## Poisson's ratio, elastic constant C44, mean nearest-neighbour distance and elastic constant C33 calculated for crystals of space group I-4 that contain oxygen

MACE 0.3.16 calculations at the MACE-MPA-0+D3(BJ) level were carried out for 7 crystals of space group I-4 that contain oxygen, and the resulting Poisson's ratio, elastic constant C44, mean nearest-neighbour distance and elastic constant C33 are tabulated below.

| crystal | Poisson's ratio | C44 (GPa) | mean nearest-neighbour distance (Å) | C33 (GPa) |
|---|---|---|---|---|
| SnCO4 | 0.34 | 11.9 | 1.5029 | 36.16 |
| HfGe2SnO8 | 0.33 | 54.9 | 1.8449 | 269.58 |
| ZrHfSiGeO8 | 0.32 | 77.9 | 1.7973 | 321.92 |
| SiGeO4 | 0.16 | 21.8 | 1.6561 | 69.42 |
| Zn4SiGeO8 | 0.36 | 60.6 | 1.7868 | 168.66 |
| Zr2HfSiO8 | 0.43 | 4.9 | 1.8887 | 320.10 |
| LuTaSi2O8 | 0.30 | 86.7 | 1.7404 | 310.63 |

The largest mean nearest-neighbour distance in the table is found for Zr2HfSiO8 (1.8887 Å), the smallest for SnCO4 (1.5029 Å). Where the elastic constant C33 is higher, the mean nearest-neighbour distance is, as a rule, larger too. An exception is formed by ZrHfSiGeO8 and HfGe2SnO8: the elastic constant C33 of ZrHfSiGeO8 (321.92 GPa) is higher than that of HfGe2SnO8 (269.58 GPa), yet its mean nearest-neighbour distance (1.7973 Å) is smaller than that of HfGe2SnO8 (1.8449 Å).